Calculated electron affinity, ionisation energy and band gap of films that contain germanium

For 8 films that contain germanium, the table gives electron affinity, ionisation energy and band gap as calculated with HISS in the unnamed plane-wave code. All structures had first been relaxed, using HSE06.

```
crystal,crystal structure,film,electron affinity (eV),ionisation energy (eV),band gap (eV)
In2GeTe(110),I-42d,9.0 Å,3.64,5.1,1.5
Ga2GeTe(110),I-42d,8.4 Å,3.81,5.2,1.4
GeN2(001),Pa-3,9.4 Å,2.95,5.9,2.9
K2Ge2Pb2O7(10-10),P-3,10.0 Å,1.86,5.9,4.0
Ag2GeTeS2(100),Imm2,8.3 Å,4.09,6.4,2.3
Ca2Ge3O8(110),C2/m,10.3 Å,2.61,8.4,5.8
GeO2(10-11),P3_121,6.9 Å,5.23,9.6,4.3
SrGeF6(110),Fm-3m,5.9 Å,2.42,11.1,8.6
```

In most cases, the crystals with the higher ionisation energy also have the larger band gap. Against this tendency, Ag2GeTeS2(100) has a higher ionisation energy than K2Ge2Pb2O7(10-10) (6.4 eV against 5.9 eV) and yet a smaller band gap (2.3 eV against 4.0 eV).